## Worked example: the band gaps of crystals that contain oxygen

Here we look at 11 crystals that contain oxygen. Their band gaps, as listed below, are results of calculations with LDA, performed in SIESTA. These calculations start from crystal structures that had been relaxed with r2SCAN. The mean atomic mass given in the table is not a result of the calculations. It follows directly from the chemical formula.

```
crystal    structure  band gap (eV)  mean atomic mass (u)
Ti2MnO4       spinel           0.00                  30.7
Ca2ZrSnO6      Fm-3m           3.64                  38.6
Mg7ZnO8         P2/m           3.91                  22.7
Nb2O5           Pmmn           2.11                  38.0
ZrO2            Pbca           3.63                  41.1
Nb3WO8          Cmmm           0.00                  49.2
Si3GeO8         P312           4.65                  23.7
Sr2LiReO6     P4/mmm           0.22                  46.4
Al2O3            R3m           4.30                  20.4
Sr4MnPdO6       C2/m           0.00                  50.7
Sr2ZrNbO6     P4/mmm           0.00                  45.5
```

Broadly speaking, the band gap decreases as the mean atomic mass increases in this set, so that a higher mean atomic mass generally means a smaller band gap. The trend does not hold for ZrO2 and Ti2MnO4. Although the mean atomic mass of ZrO2 is higher (41.1 u compared with 30.7 u), its band gap of 3.63 eV is larger than the 0.00 eV of Ti2MnO4. Of the crystals in the table, 3 contain strontium. Their mean band gap is 0.07 eV, whereas the remaining crystals have a mean of 2.78 eV.